**The maximum atomic spin moment, lattice parameter a and elastic constant C11 of selected crystals with the Heusler structure, as calculated**

The data set covers 18 crystals with the Heusler structure. For each of them the maximum atomic spin moment, lattice parameter a and elastic constant C11 were calculated in the unnamed code with PBE, and the results are listed in the table.

| crystal | max. spin moment of an atom (μB) | a (Å) | C11 (GPa) |
|---|---|---|---|
| MnCo2Si | 2.896 | 5.63 | 317.0 |
| CrCo2Si | 1.935 | 5.63 | 293.2 |
| VCo2Si | 1.084 | 5.67 | 291.4 |
| FeCo2Si | 2.774 | 5.62 | 268.3 |
| TiCo2Mo | 1.440 | 6.00 | 258.2 |
| TiMnCo2 | 3.039 | 5.84 | 241.8 |
| Al2CoPt | 1.020 | 5.97 | 241.5 |
| TiCo2Sn | 1.068 | 6.09 | 239.3 |
| Al2CoNi | 0.617 | 5.76 | 210.3 |
| Zn2RhRu | 0.568 | 6.05 | 208.5 |
| TiAl2Pt | 1.329 | 6.24 | 183.4 |
| MnRh2Sn | 3.808 | 6.29 | 180.4 |
| VNi2Sn | 0.712 | 6.05 | 159.8 |
| MnNi2Sn | 3.547 | 6.06 | 153.7 |
| MnNi2Sb | 3.564 | 6.07 | 136.6 |
| TiAl2Ni | 0.677 | 6.10 | 120.3 |
| MnAg2Sn | 4.039 | 6.70 | 69.9 |
| GdLuIn2 | 7.034 | 7.51 | 62.5 |

Looking at the lattice parameter a and the elastic constant C11 side by side, one tends to fall as the other rises: a larger lattice parameter a mostly comes with a lower elastic constant C11. An example that runs the other way is TiCo2Sn, whose lattice parameter a of 6.09 Å is larger than the 6.05 Å of VNi2Sn, while its elastic constant C11, 239.3 GPa, is higher than the 159.8 GPa found for VNi2Sn.